Below are the lattice parameter a and maximum zone-centre phonon frequency without LO shift of 10 crystals with the half-Heusler structure. Every value was computed with SevenNet-l3i5 using SevenNet.

```
crystal	a (Å)	max. phonon at Γ, no LO shift (cm⁻¹)
RbLiSe	7.37	141
MnPdSb	6.25	143
MnPtSb	6.23	168
HgPtSi	6.18	130
MnNiSb	5.89	206
MnCoTe	5.86	235
RuSiGe	5.80	272
NbCoSi	5.66	290
MnCoSe	5.63	200
AlCoCu	5.54	308
```

A larger lattice parameter a tends to go with a lower maximum zone-centre phonon frequency without LO shift, although not in every case. This does not hold for MnPdSb and HgPtSi. The lattice parameter a of MnPdSb is larger (6.25 Å against 6.18 Å), but its maximum zone-centre phonon frequency without LO shift of 143 cm⁻¹ is higher than the 130 cm⁻¹ of HgPtSi. Replacing one element by the one below it in its group gives the series MnNiSb 206 cm⁻¹, MnPdSb 143 cm⁻¹, MnPtSb 168 cm⁻¹, and the maximum zone-centre phonon frequency without LO shift follows no consistent direction. NbCoSi and MnCoSe have almost the same lattice parameter a (5.66 Å and 5.63 Å), but their maximum zone-centre phonon frequency without LO shift differs clearly: 290 cm⁻¹ against 200 cm⁻¹.